Electron affinity, surface energy, minimum direct gap and ionisation energy of films that contain hafnium

Below you will find 6 films that contain hafnium, together with their electron affinity, surface energy, minimum direct gap and ionisation energy. These numbers were calculated using Quantum ESPRESSO 7.5 and PBE.

```
crystal      crystal structure   film  electron affinity (eV)  surface energy (J/m²)  minimum direct gap (eV)  ionisation energy (eV)
ZrHfO4(100)               Pmmn  5.4 Å                     2.3                   1.65                     2.61                   4.862
MgHfN2(110)              I-42d  3.4 Å                     2.7                   1.62                     1.20                   3.924
HfSiO4(001)             P2_1/c  5.0 Å                     2.8                   0.92                     3.32                   6.084
HfTiO4(001)             P2_1/c  7.8 Å                     3.9                   1.18                     2.45                   6.351
HfSnO4(001)             P2_1/c  5.4 Å                     4.5                   1.21                     2.34                   6.854
HfSiSe(100)             P4/nmm  7.1 Å                     4.7                   1.60                     0.30                   4.885
```

The ionisation energy ranges from 3.924 eV for MgHfN2(110) up to 6.854 eV for HfSnO4(001). In most cases, a crystal whose surface energy is higher has a lower ionisation energy. Compared with HfSiO4(001), HfSnO4(001) has the higher surface energy (1.21 J/m² against 0.92 J/m²), yet its ionisation energy of 6.854 eV is higher than the 6.084 eV of HfSiO4(001).